I calculated the lattice parameters a of 12 crystals of the CsCl type that contain carbon with PBE in VASP, and the results are in the table below. I added the mean atomic mass for comparison. It comes from the formula, not from the calculations.

```
crystal  a (Å)  mean atomic mass (u)
BiC       3.24                   110
PtC       2.81                   104
WC        2.73                    98
HfC       2.89                    95
CeC       3.10                    76
ZrC       2.92                    52
ZnC       2.76                    39
CaC       3.12                    26
SiC       2.64                    20
AlC       2.69                    19
CO        2.50                    14
BC        2.34                    11
```

BiC has the largest lattice parameter a in the table, 3.24 Å, and BC the smallest, 2.34 Å. On the whole, the mean atomic mass tends to be higher where the lattice parameter a is larger. Compare CaC and WC: the lattice parameter a is larger for CaC (3.12 Å, against 2.73 Å), but the mean atomic mass is lower (26 u, against 98 u). The same happens with CeC and PtC. Although CeC has a larger lattice parameter a than PtC (3.10 Å versus 2.81 Å), it has a mean atomic mass of 76 u, which is lower than the 104 u found for PtC. With lattice parameters a of 3.10 Å and 3.12 Å, CeC and CaC hardly differ in this respect. In mean atomic mass, though, they are clearly apart: 76 u for CeC and 26 u for CaC.